### Data on crystals with the rock-salt structure: lattice parameter a, bulk modulus and shear modulus

This table collects the calculated lattice parameter a, bulk modulus and shear modulus of 7 crystals with the rock-salt structure. All values come from rVV10 calculations carried out in the unnamed plane-wave code.

| crystal | a (Å) | bulk modulus (GPa) | shear modulus (GPa) |
|---|---|---|---|
| BN | 3.53 | 353.9 | 277 |
| SnS | 5.89 | 55.5 | 31 |
| NiO | 4.25 | 172.3 | 54 |
| GeTe | 6.09 | 47.0 | 38 |
| PbS | 6.03 | 55.4 | 31 |
| GeS | 5.51 | 61.9 | 46 |
| PbTe | 6.60 | 40.4 | 24 |

- Arranged by lattice parameter a, the crystals stand in the reverse of their sequence by bulk modulus.
- The lattice parameter a ranges from 3.53 Å for BN to 6.60 Å for PbTe.
- Going down the group, the lattice parameter a increases steadily: GeS 5.51 Å, SnS 5.89 Å, PbS 6.03 Å.